# Gap between filled and empty levels and substitution energy for a set of carbon-doped crystals that contain nitrogen

Using GPAW with r2SCAN, I obtained gap between filled and empty levels and substitution energy for 11 carbon-doped crystals that contain nitrogen. These are listed in the table.

```
crystal   crystal structure                     defect  gap between filled and empty levels (eV)  substitution energy (eV)
Si3N4                 I-43d  C-doped, cell of 28 atoms                                       1.7                      3.08
Si3Ge3N8                 Pm  C-doped, cell of 28 atoms                                       1.3                      3.15
Si5GeN8                  Cc  C-doped, cell of 28 atoms                                       1.3                      3.53
SiGe5N8                  Pm  C-doped, cell of 28 atoms                                       1.3                      2.78
AlBN2                    Pm  C-doped, cell of 32 atoms                                       0.8                      3.42
Sn3N4                  P31c  C-doped, cell of 28 atoms                                       0.8                      2.69
Si2GeN4                Imma  C-doped, cell of 28 atoms                                       0.1                      3.80
InN             zinc blende  C-doped, cell of 32 atoms                                       0.0                      3.08
GeN2                   Pa-3  C-doped, cell of 24 atoms                                       0.0                      1.51
Sc5AlN6                P2/m  C-doped, cell of 24 atoms                                       0.0                      4.22
B2PN                    R3m  C-doped, cell of 28 atoms                                       0.0                     −0.83
```

The highest substitution energy in the table belongs to C-doped Sc5AlN6 (4.22 eV), the lowest to C-doped B2PN (−0.83 eV). No clear connection between the gap between filled and empty levels and the substitution energy shows up in these results.

All defects are taken as neutral. Their energies refer to atoms exchanged with the pure elements.